Computed minimum direct gap, maximum zone-centre phonon frequency without LO shift, mean nearest-neighbour distance and formation energy for crystals that contain arsenic

Below are the minimum direct gap, maximum zone-centre phonon frequency without LO shift, mean nearest-neighbour distance and formation energy of 8 crystals that contain arsenic. All values were calculated with PBEsol in VASP.

```
crystal        structure  minimum direct gap (eV)  max. phonon at Γ, no LO shift (cm⁻¹)  mean nearest-neighbour distance (Å)  formation energy (eV/atom)
B4AsP3             I-42m                     1.25                                 801.7                                 1.97                      −0.329
BAs          zinc blende                     3.24                                 691.4                                 2.07                      −0.027
Al3CuAs2Se2        P-4m2                     0.93                                 393.3                                 2.42                      −0.509
Mg2AsCl             P3m1                     1.17                                 332.4                                 2.53                      −1.023
Al3InSb2As2         Amm2                     0.29                                 338.4                                 2.56                      −0.197
B3BiAs2             P3m1                     0.73                                 688.7                                 2.10                       0.361
AgAsO2                C2                     2.51                                 740.6                                 1.90                      −0.830
AlAgAs2P2             C2                     1.15                                 394.4                                 2.37                      −0.080
```

The formation energy ranged from −1.023 eV/atom for Mg2AsCl to 0.361 eV/atom for B3BiAs2. The values showed no evident connection between formation energy and maximum zone-centre phonon frequency without LO shift. For the crystals that contain boron, 3 in all, the mean formation energy came to 0.002 eV/atom. The others averaged −0.528 eV/atom.

Some of these crystals exist only on paper, and the calculations did not show whether all of them can be made.